# Computed formation energy and mean nearest-neighbour distance for crystals that contain sodium

Below are 8 crystals that contain sodium with their formation energy and mean nearest-neighbour distance, calculated with r2SCAN using the unnamed plane-wave code.

<table>
<tr><th>crystal</th><th>formation energy (eV/atom)</th><th>mean nearest-neighbour distance (Å)</th></tr>
<tr><td>NaInW2O8 (P2/c)</td><td>-2.2642</td><td>1.89</td></tr>
<tr><td>NaCuO (I4/mmm)</td><td>-1.1015</td><td>2.00</td></tr>
<tr><td>NaInSnO4 (Pmc2_1)</td><td>-1.8645</td><td>2.11</td></tr>
<tr><td>Na12CuAgHg2O8 (Amm2)</td><td>-1.0984</td><td>2.17</td></tr>
<tr><td>NaScZn4P4 (P2/m)</td><td>-0.6561</td><td>2.45</td></tr>
<tr><td>Na3TaSe3S (R3m)</td><td>-1.1784</td><td>2.53</td></tr>
<tr><td>NaLiTe2 (P3m1)</td><td>-0.8122</td><td>2.97</td></tr>
<tr><td>NaSrInHg (P4/nmm)</td><td>-0.3642</td><td>3.34</td></tr>
</table>

The mean nearest-neighbour distance mostly goes up with the formation energy. The tendency does not hold for Na12CuAgHg2O8 and Na3TaSe3S. With -1.0984 eV/atom, Na12CuAgHg2O8 has a higher formation energy than Na3TaSe3S (-1.1784 eV/atom), while its mean nearest-neighbour distance, 2.17 Å, is smaller than that of Na3TaSe3S (2.53 Å). The largest mean nearest-neighbour distance belongs to NaSrInHg (3.34 Å), the smallest mean nearest-neighbour distance to NaInW2O8 (1.89 Å).